**Table of effective electron mass, effective hole mass, formation energy and volume per atom for crystals of space group R-3m**

Listed below are 6 crystals of space group R-3m with their effective electron mass, effective hole mass, formation energy and volume per atom, all calculated with PBEsol using GPAW.

```
crystal  electron mass (mₑ)  hole mass (mₑ)  formation energy (eV/atom)  volume per atom (Å³)
NaSbTe2                 0.1            0.46                       -0.43                 30.76
HfTiO4                  1.0            0.64                       -3.16                  9.94
Ga4Br7                  0.5            2.01                       -0.79                 30.35
GaCuS2                  0.3            0.61                       -0.41                 19.17
K4CdP2                  0.3            2.23                       -0.34                 34.94
SrCaO2                  0.5            0.83                       -2.88                 15.23
```

The volume per atom and the formation energy tend to rise together across the table. NaSbTe2 and GaCuS2 are one exception to this tendency: NaSbTe2 has the larger volume per atom (30.76 Å³ against 19.17 Å³), yet its formation energy is lower (-0.43 eV/atom against -0.41 eV/atom). The largest volume per atom in the table belongs to K4CdP2, at 34.94 Å³, and the smallest to HfTiO4, at 9.94 Å³.